# Results for crystals that contain cadmium: minimum direct gaps

For 14 crystals that contain cadmium, minimum direct gaps were calculated with HSE06@PBE using GPAW. The results are given below. The crystal structures were relaxed with PBE beforehand. Mean atomic mass is given for reference and is fixed by the formula of each crystal.

```
crystal       structure  mean atomic mass (u)  minimum direct gap (eV)
CaCdF4           P4/mmm                  38.1                    6.298
K2CdSe2O6          R-3m                  40.4                    5.391
SrLi8CdB4O12       P2/m                  18.9                    5.287
HfCdO3             C2/m                  67.8                    4.266
CdSiO3             C2/m                  37.7                    3.776
HfAl2CdO6         P-3m1                  44.1                    3.412
MgCd2S3            P3m1                  57.6                    2.412
MgCdSe2             R3m                  73.7                    2.065
ZnCdC2S6            R-3                  39.4                    2.040
BeCd2HgS4            Pm                  70.3                    1.884
Zn3CdO4           P-4m2                  46.6                    1.776
BeCd2HgSe4           Pm                  93.8                    1.251
ZnCd3Te2Se2          Cm                 102.0                    1.097
Cd5Te2Se3          Imm2                 105.4                    0.941
```

Minimum direct gap and mean atomic mass tend to move in opposite directions here. Crystals with a larger minimum direct gap mostly show a lower mean atomic mass. The tendency does not hold for HfCdO3 compared with ZnCdC2S6. With minimum direct gap values of 4.266 eV and 2.040 eV, their mean atomic masses are 67.8 u and 39.4 u, so the mean atomic mass of HfCdO3 is higher. Separating the 6 crystals that contain oxygen from the others gives mean minimum direct gaps of 3.985 eV and 2.248 eV, respectively.